Work function and density of states near the Fermi level of films with (100) faces

This section reports calculated values of the work function and density of states near the Fermi level for 10 films with (100) faces. All calculations were carried out in VASP 6.6.1 at the PBE level. The underlying structures are those obtained from an earlier relaxation with PBEsol.

```
crystal,crystal structure,film,work function (eV),DOS within 0.2 eV of the Fermi level (states/eV per atom)
Nb2V2CN3(100),Imm2,7.2 Å,4.0,0.68
CoCu4(100),C2/m,14.6 Å,4.7,0.74
Ti2PtIrSi4(100),–,"8 Å, Pt at the surface",4.4,0.58
TaWSi4(100),C2/m,16.0 Å,4.3,0.42
TiSi(100),Cmmm,5.4 Å,3.9,0.89
FeNi(100),C2/m,16.2 Å,4.9,0.95
NiB(100),Cmcm,4.3 Å,4.8,0.56
Be3Ni(100),I4/mmm,6.3 Å,4.7,0.43
TiSi2(100),Fddd,7.1 Å,3.9,0.64
Si3Ge2C(100),I-4m2,7.2 Å,4.7,0.25
```

Comparing the columns for density of states near the Fermi level and work function reveals no consistent trend. The crystals FeNi(100) and Si3Ge2C(100) mark the two ends of the range in density of states near the Fermi level, with 0.95 states/eV per atom and 0.25 states/eV per atom, respectively.